Calculated band gap, electron affinity and ionisation energy of films that contain oxygen

The table below lists the band gap, electron affinity and ionisation energy of 7 films that contain oxygen, calculated with rSCAN in VASP. Structural relaxation had been done earlier, with PBE.

```
crystal,crystal structure,film,band gap (eV),electron affinity (eV),ionisation energy (eV)
Y2O3(010),Pbcn,8.7 Å,3.14,2.482,5.6
ZnBeO2(11-20),P3m1,7.4 Å,2.93,3.388,6.3
LiBO2(110),I-42d,8.9 Å,6.26,0.664,6.9
ZrTiO4(100),–,"8 Å, O at the surface",3.28,3.916,7.2
BaWO4(001),I4_1/a,9.7 Å,4.82,2.509,7.3
HfO2(001),Pbca,15.3 Å,4.14,3.499,7.6
SiGeO4(100),Cmmm,15.3 Å,3.11,5.319,8.4
```

The electron affinity is largest for SiGeO4(100) and smallest for LiBO2(110), with values of 5.319 eV and 0.664 eV. In general, the electron affinity tends to be larger where the ionisation energy is higher, though not in every case. Not every pair follows the pattern. For LiBO2(110) and Y2O3(010), the ionisation energies are 6.9 eV and 5.6 eV, so LiBO2(110) has the higher ionisation energy, yet the electron affinities are 0.664 eV and 2.482 eV, and the electron affinity of LiBO2(110) is the smaller one.